# Surface energy and mean nearest-neighbour distance of films that contain tungsten

The table below lists the surface energy and mean nearest-neighbour distance of 15 films that contain tungsten. I calculated all values with MACE-MPA-0 in MACE 0.3.16.

| crystal | crystal structure | film | surface energy (J/m²) | mean nearest-neighbour distance (Å) |
|---|---|---|---|---|
| W4Mo(110) | C2/m | 8.5 Å | 3.6 | 2.6587 |
| AlCoCuW(110) | P4mm | 3.9 Å | 2.0 | 2.4172 |
| W3Mo2Si10(010) | Fmmm | 7.8 Å | 2.3 | 2.5656 |
| WN(10-10) | NiAs type | 4.9 Å | 1.0 | 2.0906 |
| WC(10-10) | NiAs type | 12.6 Å | 3.2 | 2.1734 |
| W2MoSi6(100) | C2/m | 5.9 Å | 2.3 | 2.4499 |
| Ni4W(001) | I4/m | 5.3 Å | 3.0 | 2.5254 |
| Ir3W(0001) | P6_3/mmc | 4.4 Å | 2.6 | 2.5971 |
| W5Mo(010) | Cmmm | 13.5 Å | 3.2 | 2.7219 |
| HfWTe8(100) | P422 | 13.0 Å | 0.1 | 2.8572 |
| HfW(110) | CsCl type | 14.0 Å | 2.2 | 2.8089 |
| WMoSi4(110) | C2/m | 11.9 Å | 2.3 | 2.5528 |
| TaWMo(11-20) | P3m1 | 9.1 Å | 3.0 | 2.7041 |
| WAs(110) | I4_1md | 3.5 Å | 1.1 | 2.4878 |
| TiW(100) | Cmmm | 9.4 Å | 2.5 | 2.6991 |

The largest mean nearest-neighbour distance in the table belongs to HfWTe8(100) (2.8572 Å), the smallest to WN(10-10) (2.0906 Å). Mean nearest-neighbour distance does not follow surface energy here in any way I can make out.